SIESTA calculations with revPBE supplied the Debye temperature and Poisson's ratio of the 6 crystals with the fcc structure tabulated below.

| crystal | elastic Debye temperature (K) | Poisson's ratio |
|---|---|---|
| Co | 466 | 0.2999 |
| Pt | 209 | 0.4027 |
| Au | 143 | 0.4181 |
| Ag | 204 | 0.3607 |
| Cu | 332 | 0.3437 |
| Ni | 442 | 0.3020 |

In most cases, a crystal whose Debye temperature is higher has a lower Poisson's ratio. Compared with Ag, Pt has a higher Debye temperature, 209 K against 204 K. Even so, its Poisson's ratio of 0.4027 is higher than that of Ag, 0.3607. Between Co, at 0.2999, and Au, at 0.4181, lie all other Poisson's ratios of the table.